**Films with (010) faces that contain arsenic: calculated electron affinity and band gap**

Calculations with r2SCAN in the unnamed code supply the electron affinity and band gap of 9 films with (010) faces that contain arsenic, and the table collects the results. The structures used here were not relaxed with the same method but had been relaxed beforehand with PBEsol.

\begin{tabular}{lrrrr}
\hline
crystal & crystal structure & film & electron affinity (eV) & band gap (eV) \\
\hline
Ga3InSb2AsP(010) & Cm & 6.3 Å & 4.7 & 0.353 \\
Al3SbAsP(010) & Cm & 6.1 Å & 5.1 & 0.408 \\
Al2GaBSb2As2(010) & Cm & 10.0 Å & 4.4 & 0.882 \\
Ga3InSbAs3(010) & Cm & 10.4 Å & 4.1 & 0.917 \\
AlGa4InAs2P4(010) & Cm & 17.8 Å & 4.3 & 1.061 \\
GaInAsP(010) & Cm & 10.2 Å & 4.1 & 1.169 \\
AlGa4As4P(010) & Cm & 7.9 Å & 4.0 & 1.321 \\
AlGaIn2As4(010) & Cm & 8.3 Å & 3.9 & 1.379 \\
Al3InAs4(010) & Cm & 8.2 Å & 3.7 & 1.929 \\
\hline
\end{tabular}

The electron affinity ranges from 3.7 eV for Al3InAs4(010) up to 5.1 eV for Al3SbAsP(010), so these two crystals mark the smallest and the largest electron affinity in the table. On the whole, the electron affinity and the band gap move in opposite directions: where the electron affinity is larger, the band gap is mostly smaller, with some exceptions. Compare Al3SbAsP(010) with Ga3InSb2AsP(010): Al3SbAsP(010) has the larger electron affinity, 5.1 eV against 4.7 eV, while its band gap of 0.408 eV is larger than the 0.353 eV of Ga3InSb2AsP(010).